# Calculated elastic constant C11, Poisson's ratio, Debye temperature and lattice thermal conductivity at 300 K of crystals that contain germanium

I ran PBEsol calculations in VASP 6.6.1 for 6 crystals that contain germanium, and the table below gives the elastic constant C11, Poisson's ratio, Debye temperature and lattice thermal conductivity at 300 K that came out of them.

\begin{tabular}{lrrrrr}
\hline
crystal & structure & C11 (GPa) & Poisson's ratio & elastic Debye temperature (K) & lattice thermal conductivity at 300 K (W/(m K)) \\
\hline
SiGe2 & I4\_1/amd & 158.6 & 0.21 & 415.78 & 52.9 \\
Si2Ge & I4\_1/amd & 173.0 & 0.22 & 496.29 & 57.8 \\
GeO2 & P3\_221 & 56.6 & 0.23 & 335.45 & 6.1 \\
GeSe2 & I-42d & 34.9 & 0.24 & 169.20 & 1.9 \\
LiGeBS4 & I-4 & 73.8 & 0.28 & 356.76 & 8.1 \\
HfPdGe & half-Heusler & 203.2 & 0.32 & 298.92 & 17.9 \\
\hline
\end{tabular}

HfPdGe comes out with the highest Poisson's ratio in the table (0.32), and SiGe2 with the lowest Poisson's ratio (0.21). The Debye temperature and the Poisson's ratio broadly run against each other here, so that a higher Debye temperature usually comes with a lower Poisson's ratio. Si2Ge and SiGe2 go against the trend. With a Debye temperature of 496.29 K, Si2Ge lies above SiGe2 at 415.78 K, while its Poisson's ratio is higher, at 0.22 against 0.21.